This page collects the densities of states near the Fermi level of 6 crystals of space group P4/mmm that contain silicon, as calculated with LDA in Quantum ESPRESSO 7.5. The crystal structures were relaxed beforehand with r2SCAN. The mean atomic mass depends only on the formula, so it is not an outcome of the calculations.

<table>
<tr><th>crystal</th><th>DOS within 0.2 eV of the Fermi level (states/eV per atom)</th><th>mean atomic mass (u)</th></tr>
<tr><td>Ru3WSi2</td><td>0.383</td><td>90.54</td></tr>
<tr><td>TaRu3Si2</td><td>0.562</td><td>90.05</td></tr>
<tr><td>Ta3Si5</td><td>0.782</td><td>85.41</td></tr>
<tr><td>ZrHfSi2</td><td>0.251</td><td>81.47</td></tr>
<tr><td>Ru3MoSi2</td><td>0.409</td><td>75.89</td></tr>
<tr><td>NbRu3Si2</td><td>0.565</td><td>75.38</td></tr>
</table>

Knowing the mean atomic mass of a crystal in this table tells one little about its density of states near the Fermi level.